# Crystals that contain antimony: density and volume per atom

For 15 crystals that contain antimony, the table gives the density and volume per atom, as calculated with vdW-DF-cx in VASP 6.6.1. Mean atomic mass: taken from the formula, not from the calculations.

```
crystal        structure  mean atomic mass (u)  density (g/cm³)  volume per atom (Å³)
Li2PbBiSb           P4mm                110.36            6.460                 28.37
LiSbTe2             R-3m                 95.97            5.757                 27.68
InSbSe3              R3m                 94.70            6.093                 25.81
MoSb           CsCl type                108.86           10.109                 17.88
AlGa3Sb2As2         Cmm2                 78.69            5.046                 25.89
AlGaInSb2P        C222_1                 81.00            4.858                 27.69
GeSb2Te3S            R3m                104.43            6.172                 28.10
SnSb         zinc blende                120.23            5.083                 39.28
Al3InSb4            Amm2                 85.35            4.602                 30.80
SnSb           CsCl type                120.23            7.471                 26.72
In5Sb2As3             C2                104.24            5.585                 30.99
AlSb            wurtzite                 74.37            4.181                 29.54
GeSb2Te4             R3m                118.08            6.458                 30.36
Pd2BiSb            P-6m2                135.90           10.589                 21.31
GaIn2Sb2P          I-4m2                 95.64            5.355                 29.66
```

In most cases, the crystal with the higher density also has the higher mean atomic mass. An exception: the density of GeSb2Te3S is higher than that of SnSb (zinc blende) (6.172 g/cm³ against 5.083 g/cm³), but its mean atomic mass is lower (104.43 u against 120.23 u). Although the atoms of SnSb (zinc blende) are heavier than those of GeSb2Te3S, SnSb (zinc blende) is less dense. Its volume per atom is 39.28 Å³, compared with 28.10 Å³ for GeSb2Te3S, and this difference more than compensates for the greater mass. Pd2BiSb has the highest density in the table, 10.589 g/cm³, and AlSb the lowest, 4.181 g/cm³. Average density of the 4 crystals that contain aluminium: 4.672 g/cm³. Of the others: 6.830 g/cm³.